# Point defects in crystals that contain carbon: change in volume per atom and maximum atomic spin moment

The following table gathers calculated change in volume per atom and maximum atomic spin moment for 16 point defects in crystals that contain carbon. The calculations were performed in GPAW 26.7.0 at the PBE level.

| crystal | crystal structure | defect | change in volume (%) | max. spin moment of an atom (μB) |
|---|---|---|---|---|
| NaLiC2 | C2 | Ba-doped, cell of 24 atoms | 8.82 | 0.053 |
| VWC2 | Pmm2 | 12.5% B | 1.28 | 0.126 |
| Si4SnC5 | P3m1 | Bi-doped, cell of 40 atoms | 1.27 | 0.151 |
| LiC | Immm | Ga-doped, cell of 32 atoms | 4.73 | 0.176 |
| HfTi2Si3C6 | P31m | 5.56% B | 0.76 | 0.191 |
| TiSiC2 | P6_3mc | 25% Bi | 9.22 | 0.217 |
| SiSnC2 | P3m1 | 16.7% Bi | 4.73 | 0.240 |
| TiSi5C6 | P3m1 | 16.7% B | 2.58 | 0.403 |
| In2CS | R3m | Ti-doped, cell of 28 atoms | -1.16 | 0.543 |
| VSiC2 | P3m1 | Ga-doped, cell of 36 atoms | 1.16 | 0.694 |
| Sc3V3Tl2C2 | P-4m2 | 25% Au | -1.23 | 1.032 |
| Ti3Cr3Al2C4 | P3m1 | 16.7% Nb | 0.97 | 1.433 |
| YNi2B2C | I4/mmm | 25% Mn | 1.52 | 1.579 |
| Ta3AlC2 | P6_3/mmc | 25% Fe | -1.07 | 1.688 |
| Ti3Al2Mo3C4 | P3m1 | 16.7% Mn | -1.11 | 1.771 |
| HfC | rock salt | Mn-doped, cell of 32 atoms | -1.50 | 2.573 |

Of the crystals in the table, Mn-doped HfC has the largest maximum atomic spin moment, at 2.573 μB, and Ba-doped NaLiC2 the smallest, at 0.053 μB. On the whole, crystals with a larger maximum atomic spin moment have a smaller change in volume per atom, though the tendency is not without exceptions. Compare YNi2B2C with 25% Mn with HfTi2Si3C6 with 5.56% B: the maximum atomic spin moment is larger for YNi2B2C with 25% Mn (1.579 μB, against 0.191 μB), whereas the change in volume per atom is larger (1.52 %, against 0.76 %). If one separates the 3 crystals that contain aluminium from the others, the mean maximum atomic spin moment is 1.631 μB in the first group and 0.614 μB in the second.